Calculations with PBE in VASP provide the maximum atomic spin moment and maximum gap near the Fermi level of 10 point defects in crystals that contain selenium, which are given in the table below. The geometries entering these calculations come from an earlier relaxation with PBEsol.

```
crystal      crystal structure                                              defect  max. spin moment of an atom (μB)  max. gap near the Fermi level (eV)
WSeS                         –            W-on-S antisite, sheet, cell of 36 atoms                             1.435                                0.78
Li4PbSe2I2              P4/mmm                 Pb-on-Se antisite, cell of 36 atoms                             0.851                                0.48
MgZn4Se4S                  R3m                          Bi-doped, cell of 30 atoms                             0.412                                1.33
W2MoSe3S3                    –                   Br-doped, sheet, cell of 27 atoms                             0.352                                1.29
Al6Te2Se3S                   –                   As-doped, sheet, cell of 36 atoms                             0.214                                1.34
Al2TeSe                      –                                     11.1% As, sheet                             0.213                                1.23
BaSe                 rock salt                    H interstitial, cell of 33 atoms                             0.181                                1.05
Mo4Se7S                      –  Mo vacancy (next to 6 Se), sheet, cell of 35 atoms                             0.167                                0.75
ZnCdSe2                    R3m                        Zn vacancy, cell of 27 atoms                             0.000                                1.02
Zn2Cd2TeSe3               P3m1         Cd vacancy (next to 4 Se), cell of 31 atoms                             0.000                                0.92
```

In this table, the maximum gap near the Fermi level and the maximum atomic spin moment show no clear relation. The maximum gap near the Fermi level ranges from 0.48 eV for the Pb-on-Se antisite in Li4PbSe2I2 to 1.34 eV for As-doped Al6Te2Se3S.